For 14 crystals of three elements, the minimum optical phonon frequency, density and Young's modulus were calculated with GFN1-xTB using tblite 0.8.0, and the values are given below.

```
crystal           min. optical phonon at Γ (cm⁻¹)  density (g/cm³)  Young's modulus (GPa)
V3WC4 (P-3m1)                               90.08              8.7                    292
IrRu3O8 (P2/m)                             105.01              8.0                    186
HfTi5N6 (P2/m)                             109.64              7.5                    283
ZrTi5N6 (C2/m)                             124.89              6.2                    289
ZrTi7N8 (C2/m)                             123.07              6.1                    289
Ti6CN5 (P2/m)                              125.55              5.5                    283
CuAg3Cl4 (R-3m)                             45.02              5.4                     35
HfSi5N8 (F-43m)                            147.96              5.3                    276
InB3N4 (P-43m)                             252.13              5.1                    318
CdAg6Cl8 (Fm-3m)                            21.42              5.1                     33
Ga4BAs5 (R3m)                               36.03              5.0                     83
Al4GaAs5 (Cm)                               55.03              4.1                     74
TiSi5N8 (F-43m)                            225.79              3.9                    336
B4P3N (Pmm2)                               241.42              3.0                    358
```

A tendency is seen for the Young's modulus to rise with the minimum optical phonon frequency: a higher minimum optical phonon frequency mostly goes with a higher Young's modulus. One exception is given by HfSi5N8, whose minimum optical phonon frequency (147.96 cm⁻¹) is higher than that of V3WC4 (90.08 cm⁻¹) while its Young's modulus (276 GPa) is lower than that of V3WC4 (292 GPa). A mean Young's modulus of 304 GPa is found for the 8 crystals that contain nitrogen, compared with 117 GPa for the rest. The Young's modulus ranges from 33 GPa for CdAg6Cl8 to 358 GPa for B4P3N.